The following table holds the gap between filled and empty levels and substitution energy of 18 point defects in crystals that contain strontium. All values come from calculations with PBEsol in the unnamed code.

| crystal | crystal structure | defect | gap between filled and empty levels (eV) | substitution energy (eV) |
|---|---|---|---|---|
| SrSnO3 | Imma | V-doped, cell of 30 atoms | 0.04 | -1.8 |
| SrO2 | Cmcm | Y-doped, cell of 36 atoms | 0.85 | -1.6 |
| SrRuTeO6 | P312 | F-doped, cell of 27 atoms | 0.00 | -0.7 |
| Sr2Ca2BiSbO | I4mm | As-doped, cell of 35 atoms | 0.73 | -0.5 |
| SrGa2Te4 | Cccm | Ba-doped, cell of 28 atoms | 0.26 | -0.3 |
| BaSrZr2O6 | I-42m | Hf-doped, cell of 40 atoms | 3.58 | -0.2 |
| SrCd2AsP | P4mm | Au-doped, cell of 30 atoms | 0.00 | 0.5 |
| SrTa2O6 | P4/mmm | Hf-doped, cell of 36 atoms | 0.00 | 0.8 |
| Sr2Ti3O8 | C2/m | Ta-doped, cell of 26 atoms | 0.00 | 1.1 |
| Sr3V2O8 | R-3m | Lu-doped, cell of 26 atoms | 0.00 | 1.1 |
| SrGa2Te2Se2 | Cccm | Sb-doped, cell of 28 atoms | 0.19 | 2.1 |
| SrYCuSe3 | Cmcm | Pb-doped, cell of 36 atoms | 0.00 | 2.8 |
| Sr2NbAlO6 | Fm-3m | Ga-doped, cell of 40 atoms | 3.17 | 3.2 |
| Sr2TaAlO6 | Fm-3m | Ga-doped, cell of 40 atoms | 3.72 | 3.2 |
| SrAlGaS4 | P4/nbm | Sn-doped, cell of 28 atoms | 0.15 | 3.3 |
| SrCl2 | fluorite | Hg-doped, cell of 48 atoms | 3.12 | 6.3 |
| SrTiO3 | I4/mcm | Ru-doped, cell of 40 atoms | 0.00 | 6.8 |
| BaSrTi2O6 | R3m | As-doped, cell of 30 atoms | 0.00 | 7.6 |

For these crystals, knowing the gap between filled and empty levels tells us little about the substitution energy. Averaging over the 3 crystals that contain aluminium, we obtain a gap between filled and empty levels of 2.35 eV. The remaining crystals average 0.58 eV. Each defect is neutral, and its energy takes the pure elements as the source and sink of the exchanged atoms.